## Calculated outward shift of the neighbours and maximum gap near the Fermi level of point defects in crystals that contain boron

Values of outward shift of the neighbours and maximum gap near the Fermi level are given for 12 point defects in crystals that contain boron. All were obtained from GFN1-xTB calculations performed with tblite.

\begin{tabular}{lrrrr}
\hline
crystal & crystal structure & defect & mean outward shift of neighbours (Å) & max. gap near the Fermi level (eV) \\
\hline
GaB3P4 & P-43m & Ga vacancy, cell of 31 atoms & -0.507 & 0.3 \\
AlB5P3N3 & Cm & N-on-P antisite (site 2 of 3), cell of 36 atoms & -0.289 & 0.8 \\
B2PN & R3m & N-on-P antisite, cell of 52 atoms & -0.246 & 1.4 \\
GaB5As6 & Pmm2 & B-on-As antisite (site 3 of 4), cell of 24 atoms & -0.244 & 0.3 \\
BP & Imm2 & B-on-P antisite, −1.2\% biaxial strain in the (110) plane, cell of 32 atoms & -0.212 & 1.7 \\
B3AsP2 & Pmm2 & B vacancy (site 3 of 4), cell of 23 atoms & -0.172 & 0.4 \\
B5SbAs4 & R3m & B vacancy (site 3 of 5), cell of 29 atoms & -0.146 & 0.4 \\
B6AsP5 & Cm & As-on-P antisite (site 5 of 5), cell of 36 atoms & 0.043 & 1.9 \\
B5P4N & Cm & B vacancy (site 3 of 5), cell of 29 atoms & 0.097 & 1.9 \\
BN & R3m & B-on-N antisite, cell of 64 atoms & 0.121 & 2.5 \\
B5AsP2N2 & Cm & P-on-B antisite (site 3 of 5), cell of 40 atoms & 0.199 & 1.6 \\
B4PN3 & P-43m & P-on-N antisite, cell of 64 atoms & 0.237 & 4.1 \\
\hline
\end{tabular}

- The outward shift of the neighbours ranges from -0.507 Å for the Ga vacancy in GaB3P4 to 0.237 Å for the P-on-N antisite in B4PN3.
- The outward shift of the neighbours and the maximum gap near the Fermi level tend to increase together across the table.
- Although the B vacancy in B3AsP2 has a larger outward shift of the neighbours than the N-on-P antisite in B2PN (-0.172 Å and -0.246 Å), its maximum gap near the Fermi level of 0.4 eV is smaller than the 1.4 eV of the N-on-P antisite in B2PN.